Debye temperature, Drude plasma energy and formation energy across crystals of space group P4/mmm that contain tungsten

Here we collect 13 crystals of space group P4/mmm that contain tungsten. For each, the Debye temperature, Drude plasma energy and formation energy were calculated with PBEsol, using VASP 6.6.1.

| crystal | elastic Debye temperature (K) | Drude plasma energy (eV) | formation energy (eV/atom) |
|---|---|---|---|
| VWSi2Ge2 | 573.05 | 3.28 | -0.310 |
| VWSi4 | 678.95 | 3.54 | -0.498 |
| TaWSi2Ge2 | 510.38 | 3.93 | -0.310 |
| TaWGe4 | 453.26 | 4.06 | -0.154 |
| Ti3Cu2W | 331.85 | 4.14 | -0.050 |
| Ti2CuW | 338.99 | 4.79 | -0.071 |
| AlIr2W | 432.87 | 5.77 | -0.622 |
| CoRu2W | 493.65 | 5.87 | -0.034 |
| MgPt2W | 344.99 | 5.97 | -0.510 |
| TaW2Mo3 | 400.18 | 7.28 | -0.099 |
| TaVW2 | 305.56 | 7.80 | -0.038 |
| Ta3W | 266.47 | 8.13 | -0.035 |
| Ru2WMo | 421.02 | 8.69 | 0.063 |

Among these crystals, VWSi4 has the highest Debye temperature, at 678.95 K, and Ta3W the lowest Debye temperature, at 266.47 K. Crystals with a higher Debye temperature mostly have a lower Drude plasma energy, although this is a tendency rather than a strict rule.

An exception appears with Ru2WMo and Ti3Cu2W. The Drude plasma energy of Ru2WMo is higher (8.69 eV, against 4.14 eV for Ti3Cu2W), even though Ru2WMo has the higher Debye temperature (421.02 K, against 331.85 K). Averaged over the 3 crystals that contain silicon, the Debye temperature is 587.46 K, compared with 378.88 K for the remaining crystals.